Densities of states near the Fermi level of crystals of space group R-3m

For 18 crystals of space group R-3m, the densities of states near the Fermi level were calculated with r2SCAN using VASP 6.6.1 and are given below. The structures used had been relaxed beforehand with PBE. The mean atomic mass follows from the composition and is therefore not a calculated result.

```
crystal     mean atomic mass (u)  DOS within 0.2 eV of the Fermi level (states/eV per atom)
Li3Al2                        15                                                      0.185
Al5Ni2                        36                                                      0.387
ZrCr4N5                       37                                                      0.110
TiW2B6                        53                                                      0.382
Ti4Cr2AlSn                    55                                                      0.449
KCu4As2                       63                                                      0.276
TiWC2                         64                                                      0.302
Al4Ni2IrRu                    65                                                      0.529
Hf3Ti2N5                      70                                                      0.346
HfTa2Nb2C5                    79                                                      0.258
Zr2Hf3N5                      79                                                      0.321
ZrHf4C5                       87                                                      0.120
Hf2Ta3C5                      96                                                      0.239
Cd2TeS                        96                                                      0.210
Cd2AsI                       107                                                      0.206
GaInSb2                      107                                                      0.578
CuPt                         129                                                      0.395
TaNb                         137                                                      1.276
```

The density of states near the Fermi level ranges from 0.110 states/eV per atom for ZrCr4N5 to 1.276 states/eV per atom for TaNb. The density of states near the Fermi level and the mean atomic mass vary largely independently of each other in the table. Crystals that contain tantalum, 3 in number, average 0.591 states/eV per atom in density of states near the Fermi level, while the remaining crystals average 0.320 states/eV per atom. Some of these crystals exist only on paper, and calculations of this kind do not reveal whether all of them can be made.